# Computed change in volume per atom and substitution energy of point defects in crystals that contain tin

Here we have 10 point defects in crystals that contain tin, and the table gives their change in volume per atom and substitution energy as we calculate them with r2SCAN in the unnamed plane-wave code.

| crystal | crystal structure | defect | change in volume (%) | substitution energy (eV) |
|---|---|---|---|---|
| Si7SnC8 | F-43m | Sb-doped, cell of 32 atoms | 2.5 | 4.0 |
| MgSnAsP | I2_12_12_1 | Bi-doped, cell of 32 atoms | 1.2 | 1.3 |
| Sn | diamond | Te-doped, cell of 32 atoms | 1.8 | 1.0 |
| Ge7Sn | R3m | Sb-doped, cell of 32 atoms | 2.4 | 0.7 |
| SiGe2Sn | P-4m2 | As-doped, cell of 32 atoms | 0.7 | 0.4 |
| ScAgSn | P-62m | Al-doped, cell of 27 atoms | −1.4 | 0.1 |
| AuSnSb | P2_13 | Se-doped, cell of 24 atoms | −0.6 | −0.4 |
| SnP | rock salt | Al-doped, cell of 32 atoms | −1.5 | −0.5 |
| Pd9Sn2Bi | P4/mmm | Al-doped, cell of 24 atoms | −1.6 | −0.6 |
| MnCo2Sn | Heusler | Rh-doped, cell of 32 atoms | 1.3 | −0.9 |

Of all these crystals, Rh-doped MnCo2Sn shows the lowest substitution energy at −0.9 eV, while Sb-doped Si7SnC8 reaches 4.0 eV, the highest substitution energy here. If we compare any two crystals, the one with the higher substitution energy most often has the larger change in volume per atom as well. Compare Al-doped ScAgSn with Rh-doped MnCo2Sn. With 0.1 eV against −0.9 eV, Al-doped ScAgSn has the higher substitution energy, yet its change in volume per atom of −1.4 % comes out smaller than the 1.3 % we find for Rh-doped MnCo2Sn. The same thing happens with Bi-doped MgSnAsP and Sb-doped Ge7Sn. Going from Sb-doped Ge7Sn to Bi-doped MgSnAsP, the substitution energy rises from 0.7 eV to 1.3 eV, and still the change in volume per atom of Bi-doped MgSnAsP, at 1.2 %, is smaller than the 2.4 % of Sb-doped Ge7Sn. These are neutral defects, and the energies assume atoms are exchanged with the pure elements.